Density of states near the Fermi level and work function for a set of films with (100) faces

This table covers 12 films with (100) faces. The density of states near the Fermi level and work function shown for each were calculated with revPBE, with GPAW 26.7.0 as the code. All calculations start from structures relaxed with PBEsol.

```
crystal,crystal structure,film,DOS within 0.2 eV of the Fermi level (states/eV per atom),work function (eV)
TiPtSi2(100),Pmn2_1,8.1 Å,0.47,4.32
Fe4Co(100),–,"11 Å, Fe at the surface",0.75,3.40
ZrNiSi2(100),Pmn2_1,7.7 Å,0.34,3.91
MgSc2Ga2(100),P4/mbm,14.5 Å,0.79,3.44
TaPtSi2(100),Pmn2_1,3.5 Å,0.84,4.34
TaNbAsP(100),Imm2,5.0 Å,0.69,4.55
ZrWTe8(100),P422,13.0 Å,0.58,4.49
ZrCo2Si2(100),I4/mmm,7.4 Å,1.00,4.41
In6Sn(100),C2/m,11.2 Å,0.57,3.79
InPt2As(100),Pmn2_1,7.4 Å,0.38,4.42
Co3Cu(100),I4/mmm,7.0 Å,1.12,3.94
WMoSi4(100),C2/m,15.7 Å,0.29,4.40
```

Comparing the density of states near the Fermi level with the work function across the table shows no clear pattern. For the work function, the range runs from 3.40 eV for Fe4Co(100) up to 4.55 eV for TaNbAsP(100).